### Films with (111) faces that contain iron: calculated surface energy, maximum atomic spin moment and density of states near the Fermi level

For 6 films with (111) faces that contain iron, the surface energy, maximum atomic spin moment and density of states near the Fermi level were calculated with FLEUR at the PBE level. The results are given in the table.

```
crystal,crystal structure,film,surface energy (J/m²),max. spin moment of an atom (μB),DOS within 0.2 eV of the Fermi level (states/eV per atom)
FePd3(111),Cu3Au type,4.5 Å,1.41,3.4,1.030
FeNi3(111),Cu3Au type,8.2 Å,2.01,3.0,0.851
Fe3Pt(111),Cu3Au type,6.5 Å,1.93,2.9,1.294
Fe3Ge(111),Cu3Au type,10.5 Å,1.52,2.4,0.606
GaFe3(111),Cu3Au type,4.2 Å,1.83,2.6,1.158
Fe(111),bcc,5.7 Å,2.80,2.9,1.212
```

Among the crystals listed, the maximum atomic spin moment is largest for FePd3(111), at 3.4 μB, and smallest for Fe3Ge(111), at 2.4 μB. The maximum atomic spin moment and the density of states near the Fermi level appear to be unrelated within this set.